### Table of volume per atom and minimum direct gap for crystals that contain sodium

The table below lists the volume per atom and minimum direct gap of 10 crystals that contain sodium, calculated with PBEsol in CP2K 2026.2. The mean atomic mass column is taken from the formula rather than from the calculations.

\begin{tabular}{lrrrr}
\hline
crystal & structure & mean atomic mass (u) & volume per atom (Å³) & minimum direct gap (eV) \\
\hline
Na3Co3GeO8 & P2/m & 29.8 & 10.23 & 0.9 \\
Na2PdC2 & P-3m1 & 35.3 & 18.26 & 0.8 \\
NaIO2F2 & Cmcm & 36.6 & 15.97 & 3.5 \\
NaNbO2 & P6\_3/mmc & 37.0 & 11.20 & 1.7 \\
Na3AgO & Pm-3m & 38.6 & 19.08 & 0.5 \\
NaNbS2 & P6\_3/mmc & 45.0 & 17.79 & 1.4 \\
NaLiTa2O6 & Cmmm & 48.8 & 11.49 & 2.9 \\
Cs2NaLaCl6 & Fm-3m & 64.0 & 32.77 & 5.1 \\
Cs2NaLuCl6 & Fm-3m & 67.6 & 29.71 & 5.3 \\
NaNbSe2 & P6\_3/mmc & 68.5 & 20.47 & 1.1 \\
\hline
\end{tabular}

The volume per atom ranges from 10.23 Å³ for Na3Co3GeO8 to 32.77 Å³ for Cs2NaLaCl6. Sorting the table by mean atomic mass shows the volume per atom generally increasing as well, with some exceptions. The tendency does not hold for NaLiTa2O6 and Na2PdC2. The mean atomic mass is 48.8 u for NaLiTa2O6 and 35.3 u for Na2PdC2, while the volume per atom is 11.49 Å³ and 18.26 Å³ respectively, so the volume per atom of NaLiTa2O6 is smaller. For the 5 entries that contain oxygen, the mean volume per atom comes to 13.59 Å³. For all other entries it is 23.80 Å³. For Cs2NaLuCl6, the mean atomic mass is 67.6 u and the volume per atom 29.71 Å³. For NaNbSe2, the figures are 68.5 u and 20.47 Å³, so a similar mean atomic mass comes with a clearly different volume per atom.